The table lists the longitudinal speed of sound, transverse speed of sound and shear modulus of 12 crystals that contain cobalt. All values were calculated with EAM in LAMMPS.

| crystal | structure | longitudinal speed of sound (km/s) | transverse speed of sound (km/s) | shear modulus (GPa) |
|---|---|---|---|---|
| FeCoPt2 | I-4m2 | 4.3 | 1.883 | 57.95 |
| TiCoPtMo | F-43m | 4.5 | 1.921 | 40.62 |
| Co2NiPt | Cmmm | 4.6 | 2.147 | 60.52 |
| FeCo6Pt | P4/mmm | 4.7 | 2.148 | 50.17 |
| Co3Pd3Pt2 | P4mm | 4.8 | 2.155 | 64.08 |
| CoNi2Pd | P3m1 | 4.8 | 2.399 | 55.54 |
| Co3AgW2 | R-3m | 5.0 | 2.476 | 79.24 |
| Fe2Co3Ni6Pt | Pm | 5.1 | 2.522 | 65.76 |
| Co3Pd2 | C2/m | 5.1 | 2.368 | 56.58 |
| Co6CuPd | Pmm2 | 5.1 | 2.459 | 56.01 |
| Co7Cu | P4/mmm | 5.3 | 2.628 | 60.72 |
| Fe5Co2 | Fmmm | 5.8 | 2.987 | 72.99 |

Crystals with a higher longitudinal speed of sound mostly have a higher transverse speed of sound as well. This is a tendency, not a strict rule. Against this tendency, the transverse speed of sound of Co3Pd2 (2.368 km/s) is lower than that of Co3AgW2 (2.476 km/s), although Co3Pd2 has a higher longitudinal speed of sound (5.1 km/s against 5.0 km/s).